**Table of volume per atom, lattice parameter c and isotopically pure lattice thermal conductivity at 300 K for crystals of space group R-3c**

Each row gives volume per atom, lattice parameter c and isotopically pure lattice thermal conductivity at 300 K for one of 7 crystals of space group R-3c. The numbers were calculated with PET-OMAD-S, using UPET.

| crystal | volume per atom (Å³) | c (Å) | lattice thermal conductivity at 300 K, single isotopes (W/(m K)) |
|---|---|---|---|
| GaF3 | 11.84 | 13.13 | 8.7 |
| LaAlO3 | 10.97 | 13.13 | 6.0 |
| Ga2O3 | 9.72 | 13.45 | 13.8 |
| ZnCO3 | 9.33 | 14.90 | 4.8 |
| MgCO3 | 9.31 | 14.91 | 16.9 |
| GaCl3 | 20.87 | 16.12 | 1.9 |
| CaCO3 | 12.15 | 16.83 | 3.1 |

Crystals with a larger volume per atom mostly have a lower isotopically pure lattice thermal conductivity at 300 K. The tendency does not hold for GaF3 compared with ZnCO3. GaF3 has the larger volume per atom, 11.84 Å³ against 9.33 Å³. Its isotopically pure lattice thermal conductivity at 300 K of 8.7 W/(m K) is still higher than the 4.8 W/(m K) of ZnCO3. Compare ZnCO3 and MgCO3. The volume per atom is almost equal (9.33 Å³ and 9.31 Å³). The isotopically pure lattice thermal conductivity at 300 K is clearly different (4.8 W/(m K) and 16.9 W/(m K)).